## The band gap, electron affinity and ionisation energy of films with (11-20) faces, as calculated

Listed below are 10 films with (11-20) faces with their band gap, electron affinity and ionisation energy. All values were calculated with TPSS in VASP 6.6.1. The crystal structures had been relaxed with PBE before these calculations were made.

| crystal | crystal structure | film | band gap (eV) | electron affinity (eV) | ionisation energy (eV) |
|---|---|---|---|---|---|
| LiBiO3(11-20) | R-3c | 8.2 Å | 0.3 | 7.0 | 7.259 |
| GaInSb2(11-20) | P3m1 | 9.1 Å | 1.0 | 3.8 | 4.765 |
| AlGaIn2N4(11-20) | P3m1 | 6.7 Å | 1.0 | 4.4 | 5.397 |
| GaInAs2(11-20) | R3m | 8.4 Å | 1.0 | 3.9 | 4.960 |
| AlInCdO4(11-20) | R3m | 8.4 Å | 1.3 | 4.5 | 5.792 |
| SiGe(11-20) | P3m1 | 7.9 Å, H-capped | 1.3 | 3.4 | 4.666 |
| HgGeAsN(11-20) | P3m1 | 3.9 Å | 1.7 | 3.5 | 5.202 |
| Zn2TeSe(11-20) | P3m1 | 8.4 Å | 2.0 | 3.6 | 5.589 |
| ZnTe(11-20) | wurtzite | 8.7 Å | 2.2 | 3.2 | 5.433 |
| LiAlO2(11-20) | R-3m | 12.7 Å | 3.8 | 2.1 | 5.864 |

Where the band gap is larger, the electron affinity is mostly smaller. Against this tendency, AlInCdO4(11-20) has a larger band gap than GaInSb2(11-20) (1.3 eV against 1.0 eV) and still a larger electron affinity (4.5 eV against 3.8 eV). The tendency is also broken by Zn2TeSe(11-20) and SiGe(11-20). Although a larger band gap is found for Zn2TeSe(11-20) (2.0 eV, compared with 1.3 eV for SiGe(11-20)), its electron affinity, 3.6 eV, is larger than the 3.4 eV of SiGe(11-20). The largest band gap in the table is found for LiAlO2(11-20) (3.8 eV), and the smallest for LiBiO3(11-20) (0.3 eV).